# Calculated values of elastic constant C11, formation energy and lattice parameter c across crystals of the CdI2 type

The data set covers 13 crystals of the CdI2 type. For each of them the elastic constant C11, formation energy and lattice parameter c were calculated in GPAW with PBE+D3(BJ), and the results are listed in the table.

```
crystal  C11 (GPa)  formation energy (eV/atom)  c (Å)
NbS2        176.37                       -1.16  5.732
SnS2        127.61                       -0.56  5.788
HfSe2       120.34                       -1.34  6.066
PtSe2       192.51                       -0.37  4.806
TaS2        185.18                       -1.17  5.774
PtS2        229.57                       -0.46  4.641
TiS2        148.64                       -1.43  5.500
ZrTe2        75.58                       -0.89  6.518
HfS2        145.40                       -1.70  5.747
TaSe2       150.80                       -0.80  6.144
SnSe2       104.06                       -0.38  5.999
ZrS2        138.54                       -1.69  5.699
HfTe2        78.81                       -0.82  6.543
```

A higher elastic constant C11 mostly goes together with a smaller lattice parameter c in this set, with some exceptions. Set against TiS2, TaS2 breaks the pattern: with 185.18 GPa its elastic constant C11 is higher than the 148.64 GPa of TiS2, but with 5.774 Å its lattice parameter c is larger than the 5.500 Å of TiS2. Of all entries, PtS2 has the highest elastic constant C11, at 229.57 GPa, while ZrTe2 has the lowest elastic constant C11, at 75.58 GPa.